# Effective hole mass and band gap across crystals that contain selenium

We calculated the effective hole mass and band gap of 13 crystals that contain selenium. The method was r2SCAN, and the runs were done in the unnamed code. The structures were relaxed beforehand. That was done with PBE. The mean atomic mass needs no calculation of this kind. You can read it off the formula.

| crystal | structure | hole mass (mₑ) | band gap (eV) | mean atomic mass (u) |
|---|---|---|---|---|
| KSbSe2 | P2/c | 1.389 | 1.4 | 79.70 |
| Ga2CdSe4 | I-4 | 0.367 | 1.8 | 81.11 |
| Cd5Se2S3 | Cm | 0.307 | 1.2 | 81.62 |
| ZnCdSe2 | P-4m2 | 0.247 | 1.2 | 83.93 |
| Zn3CdHgSe5 | Imm2 | 0.206 | 0.8 | 90.40 |
| MgZn3Cd2Hg2Se8 | Cm | 0.219 | 0.9 | 92.39 |
| GeSnTeSe | R3m | 0.123 | 0.5 | 99.48 |
| GeSn2Te2Se | P3m1 | 0.109 | 0.5 | 107.37 |
| CdPbSeS | R3m | 0.372 | 1.6 | 107.66 |
| Cd5Te4Se | R3m | 0.211 | 0.8 | 115.14 |
| CdHgPb3Se5 | Imm2 | 1.678 | 1.0 | 132.95 |
| SnPb6Se7 | I4/mmm | 0.163 | 0.4 | 136.76 |
| Pb4Te2SeS | Pmm2 | 0.132 | 0.7 | 149.38 |

Put the band gap next to the effective hole mass. Where the band gap is larger, the effective hole mass is mostly larger as well. Ga2CdSe4 and CdHgPb3Se5 break the pattern. The band gap of Ga2CdSe4 is larger: 1.8 eV against 1.0 eV. But its effective hole mass is smaller: 0.367 mₑ against 1.678 mₑ. CdHgPb3Se5 has the largest effective hole mass here, 1.678 mₑ. GeSn2Te2Se has the smallest, 0.109 mₑ.